**Maximum zone-centre phonon frequency without LO shift and c-axis Drude plasma energy for crystals of space group I4/mmm**

Here we collect 14 crystals of space group I4/mmm. For each one the table gives the maximum zone-centre phonon frequency without LO shift and c-axis Drude plasma energy, calculated with r2SCAN using the unnamed plane-wave code.

```
crystal,"max. phonon at Γ, no LO shift (cm⁻¹)",c-axis Drude plasma energy (eV)
W2Mo,257,7.7
Cu3Pd,244,7.7
InNi2Cu,249,7.5
NiCu2Ag,242,6.4
PdPt3,201,6.2
CuPt2,228,5.6
Nb2Ru,258,5.0
Ta2Ru,204,4.8
YNi2P2,382,4.6
Pt3W,182,4.0
Ti2Pd,317,3.9
Ti2Cd,281,3.0
CsO2,1208,2.4
Zr3In,202,2.4
```

Knowing the maximum zone-centre phonon frequency without LO shift of one of these crystals tells you little about its c-axis Drude plasma energy. The mean c-axis Drude plasma energy is 6.8 eV for the 4 crystals that contain copper and 4.4 eV for all others.